Aluminium-doped crystals compared by change in volume per atom, substitution energy and distance to the site's neighbours

These 13 aluminium-doped crystals are listed with their change in volume per atom, substitution energy and distance to the site's neighbours, which we calculated with SevenNet-0 in SevenNet 0.13.0.

```
crystal     crystal structure                                                                 defect  change in volume (%)  substitution energy (eV)  mean distance to neighbours (Å)
HfSiO4                  F-43m                                             Al-doped, cell of 24 atoms                −3.458                      3.24                           1.7640
Cu2ZnSnSe4              I-42m                                             Al-doped, cell of 32 atoms                 1.698                     −0.96                           2.4479
NiRu                     R-3m                                             Al-doped, cell of 32 atoms                 0.501                     −1.51                           2.6497
FeCu2GeS4               I-42m                                             Al-doped, cell of 32 atoms                −0.354                     −1.84                           2.2769
InGaZnO4                  R3m                                             Al-doped, cell of 49 atoms                −0.154                     −3.30                           1.8334
YRu2Si2                I4/mmm                                             Al-doped, cell of 25 atoms                 0.912                      0.87                           2.4928
ZnBe4Pd                 F-43m                                             Al-doped, cell of 24 atoms                 0.481                     −0.13                           2.6076
Si7C                       R3                                             Al-doped, cell of 32 atoms                 1.076                      0.29                           1.9453
ScPd3              Cu3Au type                                             Al-doped, cell of 32 atoms                −0.033                     −0.52                           2.8001
LiMg3Ag4                Im-3m                                             Al-doped, cell of 32 atoms                −0.431                      0.34                           2.8739
SiC5                     P3m1  Al-doped, +0.75% biaxial strain in the (0001) plane, cell of 54 atoms                 0.875                      1.20                           1.9815
SiGe3O8                  C2/m                                             Al-doped, cell of 36 atoms                 0.130                     −2.35                           1.9165
SrPt3P                 P4/nmm                                             Al-doped, cell of 30 atoms                 0.324                     −0.88                           2.5809
```

Al-doped HfSiO4 has the highest substitution energy in the table, 3.24 eV, while Al-doped InGaZnO4 has the lowest, −3.30 eV. Sorting by distance to the site's neighbours does not put the substitution energy in any recognisable order. Same distance to the site's neighbours roughly, 1.9453 Å for Al-doped Si7C and 1.9165 Å for Al-doped SiGe3O8, but a clear gap in substitution energy, 0.29 eV against −2.35 eV. For the 5 crystals that contain silicon, the mean substitution energy comes to 0.65 eV. The others average −1.10 eV.